Maximum zone-centre phonon frequency without LO shift and volume per atom for a set of crystals of space group C2/m that contain germanium

In CP2K, we ran LDA calculations on 9 crystals of space group C2/m that contain germanium. The table holds the resulting maximum zone-centre phonon frequency without LO shift and volume per atom.

```json
[
  {"crystal": "Ga3Ge", "max. phonon at Γ, no LO shift (cm⁻¹)": 200.58, "volume per atom (Å³)": 17.655},
  {"crystal": "Si3Ge", "max. phonon at Γ, no LO shift (cm⁻¹)": 510.03, "volume per atom (Å³)": 20.064},
  {"crystal": "GeSeS", "max. phonon at Γ, no LO shift (cm⁻¹)": 348.26, "volume per atom (Å³)": 20.123},
  {"crystal": "Si2Ge", "max. phonon at Γ, no LO shift (cm⁻¹)": 510.39, "volume per atom (Å³)": 20.243},
  {"crystal": "Ge7TeSe6", "max. phonon at Γ, no LO shift (cm⁻¹)": 182.87, "volume per atom (Å³)": 21.644},
  {"crystal": "Ge", "max. phonon at Γ, no LO shift (cm⁻¹)": 307.94, "volume per atom (Å³)": 22.745},
  {"crystal": "Ge4Te3Se", "max. phonon at Γ, no LO shift (cm⁻¹)": 171.75, "volume per atom (Å³)": 24.337},
  {"crystal": "GePb3", "max. phonon at Γ, no LO shift (cm⁻¹)": 113.18, "volume per atom (Å³)": 26.181},
  {"crystal": "Ge3SnTe4", "max. phonon at Γ, no LO shift (cm⁻¹)": 156.91, "volume per atom (Å³)": 26.737}
]
```

As a tendency, a crystal with a larger volume per atom has a lower maximum zone-centre phonon frequency without LO shift. Not every pair fits. Take Si2Ge (volume per atom 20.243 Å³, maximum zone-centre phonon frequency without LO shift 510.39 cm⁻¹) and Ga3Ge (volume per atom 17.655 Å³, maximum zone-centre phonon frequency without LO shift 200.58 cm⁻¹): Si2Ge has the larger volume per atom, yet its maximum zone-centre phonon frequency without LO shift is higher. The 3 crystals that contain tellurium have a mean volume per atom of 24.239 Å³, the others one of 21.169 Å³. A close volume per atom does not mean a close maximum zone-centre phonon frequency without LO shift. For GeSeS, the volume per atom is 20.123 Å³ and the maximum zone-centre phonon frequency without LO shift 348.26 cm⁻¹, for Si2Ge the volume per atom is 20.243 Å³ and the maximum zone-centre phonon frequency without LO shift 510.39 cm⁻¹.